Layer spacing and electron affinity of sheets that contain molybdenum

Using VASP 6.6.1 and PBE+D3(BJ), the layer spacing and electron affinity were calculated for 11 sheets that contain molybdenum. The results are tabulated below.

\begin{tabular}{lrrr}
\hline
crystal & form & layer spacing (Å) & electron affinity (eV) \\
\hline
Ta2Mo2O11 & 2 layers & 8.4595 & 5.971 \\
V2WMoO10 & 2 layers & 4.4942 & 5.763 \\
CdMoTeO6 & 2 layers & 9.1262 & 4.932 \\
MoS2 & 4 layers & 6.0129 & 4.316 \\
WMoS4 & 3 layers & 6.0717 & 4.221 \\
WMoSe2S2 & 3 layers & 6.2556 & 4.086 \\
WMoSe3S & 2 layers & 6.3820 & 4.084 \\
WMoSe4 & 3 layers & 6.3945 & 3.928 \\
MoSe2 & turned 180°, Se over Se & 6.9771 & 3.868 \\
WMoTe4 & 3 layers & 6.8640 & 3.816 \\
MoTe2 & turned 180°, Te over Te & 7.6019 & 3.775 \\
\hline
\end{tabular}

Comparing the electron affinity with the layer spacing across the table reveals no consistent pattern. Averaged over the 3 crystals that contain oxygen, the electron affinity is 5.555 eV. The remaining crystals average 4.012 eV. The electron affinities range from 3.775 eV for MoTe2 to 5.971 eV for Ta2Mo2O11.